## Crystals of space group P-6m2: maximum atomic spin moments

Calculations with PBE in Quantum ESPRESSO gave the maximum atomic spin moments listed here. The table holds 6 crystals of space group P-6m2. Geometry: relaxed with PBE+D3(BJ) before the calculations shown here. The mean atomic mass does not depend on the method. It follows from the formula.

| crystal | mean atomic mass (u) | max. spin moment of an atom (μB) |
|---|---|---|
| ReTeSe | 131 | 0.3 |
| ReW3Se8 | 114 | 0.0 |
| VW3Se4S4 | 87 | 0.5 |
| NbFeAs2Cl2 | 62 | 0.3 |
| VSeS | 54 | 0.6 |
| VMo3S8 | 50 | 0.6 |

Split the table in two. The 3 crystals that contain sulfur have a mean maximum atomic spin moment of 0.6 μB. The rest have a mean of 0.2 μB. There is a tendency here. A higher mean atomic mass mostly means a smaller maximum atomic spin moment. ReTeSe and ReW3Se8 are one exception. The mean atomic mass of ReTeSe is higher (131 u against 114 u). But its maximum atomic spin moment is larger (0.3 μB against 0.0 μB).